## Table of maximum gap near the Fermi level and distance to the site's neighbours, tellurium-doped crystals

The table holds calculated maximum gap near the Fermi level and distance to the site's neighbours of 8 tellurium-doped crystals. Method: r2SCAN. Program: unnamed code.

| crystal | crystal structure | defect | max. gap near the Fermi level (eV) | mean distance to neighbours (Å) |
|---|---|---|---|---|
| SrTiO3 | I4/mcm | Te-doped, cell of 40 atoms | 1.1 | 2.10 |
| Cu2O | Pn-3m | Te-doped, cell of 24 atoms | 0.4 | 2.21 |
| CuPN2 | I-42d | Te-doped, cell of 32 atoms | 0.4 | 2.37 |
| MgZn2Cd2S5 | R3m | Te-doped, cell of 40 atoms | 2.0 | 2.64 |
| AlGa3Sb2P2 | Cm | Te-doped, cell of 32 atoms | 0.5 | 2.71 |
| Mg2ZnCd2S5 | Imm2 | Te-doped, cell of 30 atoms | 2.3 | 2.74 |
| Al2In2Sb3As | Pm | Te-doped, cell of 32 atoms | 0.5 | 2.85 |
| In3AgP2Se2 | P-4m2 | Te-doped, cell of 32 atoms | 0.2 | 2.88 |

Te-doped In3AgP2Se2 has the largest distance to the site's neighbours in the table, 2.88 Å. The smallest distance to the site's neighbours belongs to Te-doped SrTiO3, with 2.10 Å. In this table, the maximum gap near the Fermi level does not follow the distance to the site's neighbours in any clear way. Te-doped AlGa3Sb2P2 and Te-doped Mg2ZnCd2S5 have nearly the same distance to the site's neighbours, 2.71 Å and 2.74 Å. Their maximum gap near the Fermi level differs clearly: 0.5 eV against 2.3 eV.